For 8 point defects in crystals that contain nitrogen, we calculated the defect formation energy, maximum shift of a host atom and gap between filled and empty levels with PBE, using Quantum ESPRESSO, and gathered the results in the table.

| crystal | crystal structure | defect | defect formation energy (eV) | max. shift of a host atom (Å) | gap between filled and empty levels (eV) |
|---|---|---|---|---|---|
| CaCN2 | R-3m | O interstitial, cell of 33 atoms | 0.649 | 0.95 | 2.7 |
| Al2PN | P3m1 | P-on-Al antisite (3-fold site), cell of 36 atoms | 3.134 | 0.54 | 0.0 |
| Ca2NF | R-3m | Ca vacancy, cell of 27 atoms | 4.381 | 0.30 | 0.3 |
| Li16Nb2N8O | R-3 | Li vacancy (next to 6 Li, 3 N and 1 O), cell of 26 atoms | 2.570 | 0.27 | 0.0 |
| Ga3InN4 | Pm | N vacancy (site 4 of 4), cell of 31 atoms | 1.900 | 0.22 | 0.0 |
| YAl2N3 | P-3m1 | Y-on-Al antisite, cell of 24 atoms | 0.211 | 0.16 | 0.6 |
| AlGaIn2N4 | P3m1 | In-on-Ga antisite, cell of 32 atoms | 1.088 | 0.13 | 0.4 |
| Ge3N4 | I-43d | N vacancy, cell of 27 atoms | 2.318 | 0.12 | 0.0 |

Look down the table and a trend appears: crystals whose defect formation energy is higher usually have a gap between filled and empty levels that is smaller. Compare the Ca vacancy in Ca2NF with the N vacancy in Ga3InN4. The Ca vacancy in Ca2NF has a higher defect formation energy, 4.381 eV against 1.900 eV, and still its gap between filled and empty levels, at 0.3 eV, is larger than that of the N vacancy in Ga3InN4, at 0.0 eV.

The defect energies are for neutral defects, with atoms exchanged with the pure elements.